This table holds calculated values of the band gap and volume per atom for 8 crystals of space group I-4, obtained with PBEsol+D3 in SIESTA 5.4.2. The formula fixes the mean atomic mass, so this column does not depend on the calculations.

| crystal | mean atomic mass (u) | band gap (eV) | volume per atom (Å³) |
|---|---|---|---|
| BPO4 | 18 | 7.6 | 9.938 |
| AlGaCu2S4 | 44 | 1.6 | 18.072 |
| AlGaCu2Se4 | 67 | 0.7 | 21.405 |
| GaAg2BSe4 | 77 | 1.1 | 21.298 |
| Zn2GeSnAs4 | 78 | 0.1 | 23.454 |
| AlIn4SbAs4 | 91 | 0.1 | 28.046 |
| AlGaCu2Te4 | 92 | 0.8 | 26.782 |
| GeSnTe4 | 117 | 0.0 | 32.722 |

The volume per atom ranges from 9.938 Å³ for BPO4 to 32.722 Å³ for GeSnTe4. On the whole, the volume per atom rises with the mean atomic mass, with some exceptions. GaAg2BSe4 and AlGaCu2Se4 go against this tendency: GaAg2BSe4 has the higher mean atomic mass (77 u against 67 u), yet its volume per atom is smaller (21.298 Å³ against 21.405 Å³). The series AlGaCu2S4 18.072 Å³, AlGaCu2Se4 21.405 Å³, AlGaCu2Te4 26.782 Å³ differs only in one element, taken from successive rows of one group, and the volume per atom rises throughout. The band gaps here come from PBEsol+D3, which usually underestimates them relative to measurement.